### Crystals that contain ruthenium: computed density, formation energy, volume per atom and density of states near the Fermi level

The following density, formation energy, volume per atom and density of states near the Fermi level of 13 crystals that contain ruthenium were calculated with VASP 6.6.1 at the r2SCAN+rVV10 level.

```
crystal        structure  density (g/cm³)  formation energy (eV/atom)  volume per atom (Å³)  DOS within 0.2 eV of the Fermi level (states/eV per atom)
Ta3Ru               Cmcm             16.0                      −0.265                16.675                                                        0.5
TaRuP2              Pmm2              9.9                      −0.659                14.466                                                        0.5
NiPtRu2            P-6m2             14.2                       0.180                13.290                                                        1.2
NiPtRuSi6           P3m1              6.6                      −0.369                14.575                                                        0.2
HfRu           CsCl type             13.9                      −0.901                16.662                                                        0.2
ScRuGe             P-62m              7.5                      −0.862                16.084                                                        0.3
VRuSi       half-Heusler              6.5                      −0.288                15.250                                                        1.4
Na4PtRuSb4          C2/m              5.8                      −0.318                24.845                                                        0.3
AlRu7              Fm-3m             11.3                       0.028                13.534                                                        1.1
ThRu2Ge2          I4/mmm             10.6                      −0.764                18.097                                                        0.4
TaNbRu2           P4/mmm             12.5                      −0.320                15.791                                                        0.8
NbRuSi      half-Heusler              7.3                      −0.365                16.927                                                        1.2
Nb3V3Ru2             R3m              8.8                      −0.234                14.925                                                        0.6
```

As a rule, though not strictly, formation energies and densities of states near the Fermi level rise together in this table. The tendency does not hold for Ta3Ru and NbRuSi. With a higher formation energy (−0.265 eV/atom against −0.365 eV/atom), Ta3Ru still has a lower density of states near the Fermi level (0.5 states/eV per atom against 1.2 states/eV per atom).

The same deviation occurs for Na4PtRuSb4 and TaRuP2. With a formation energy of −0.318 eV/atom against −0.659 eV/atom, Na4PtRuSb4 has the higher formation energy, while its density of states near the Fermi level (0.3 states/eV per atom) is lower than that of TaRuP2 (0.5 states/eV per atom). The mean formation energy is −0.169 eV/atom for the 3 crystals that contain platinum and −0.463 eV/atom for all others.